# Band gaps for a set of crystals that contain sodium

We calculated the band gaps of 9 crystals that contain sodium. The method was r2SCAN, and the program was GPAW. Before these calculations, all structures had been relaxed with PBEsol. Note one point about the mean atomic mass. It is taken from the formula, not calculated.

| crystal | structure | mean atomic mass (u) | band gap (eV) |
|---|---|---|---|
| NaPb | P4/mmm | 115.09 | 0.000 |
| NaAg2Sb | Heusler | 90.12 | 0.000 |
| KNaHgTe2 | P-4m2 | 103.58 | 0.199 |
| Na4Zn4SiSe2C | I4mm | 45.96 | 1.171 |
| NaS | P-62m | 27.52 | 1.178 |
| K5NaSe3 | P-62m | 50.60 | 1.665 |
| NaLiI2O6 | Pc | 37.97 | 2.540 |
| Na2BrF | P4/mmm | 36.22 | 5.383 |
| KNa2AlF6 | Fm-3m | 22.60 | 6.206 |

The table shows a trend. When the mean atomic mass is higher, the band gap is mostly smaller. NaS and NaLiI2O6 are a counterexample. With 37.97 u against 27.52 u, NaLiI2O6 has the higher mean atomic mass. But its band gap is larger: 2.540 eV, against 1.178 eV for NaS.